**Crystals that contain silicon: bulk modulus, volume per atom and shear modulus**

This table lists the bulk modulus, volume per atom and shear modulus of 6 crystals that contain silicon. We calculate all values with PBEsol in GPAW 26.7.0.

| crystal | bulk modulus (GPa) | volume per atom (Å³) | shear modulus (GPa) |
|---|---|---|---|
| BaSiF6 (R-3m) | 61.75 | 13.088 | 30 |
| SiGe2 (C2/m) | 77.49 | 21.923 | 54 |
| Si5Ge (Imm2) | 89.79 | 20.547 | 60 |
| WSiAs (P4/nmm) | 186.29 | 15.241 | 85 |
| TaSiC2 (R3m) | 209.70 | 12.196 | 92 |
| ZnSiN2 (P3m1) | 185.36 | 10.460 | 95 |

A higher shear modulus generally goes with a smaller volume per atom in this table. The tendency does not hold for Si5Ge and BaSiF6. Although Si5Ge has a higher shear modulus (60 GPa, against 30 GPa for BaSiF6), its volume per atom of 20.547 Å³ is larger than the 13.088 Å³ of BaSiF6.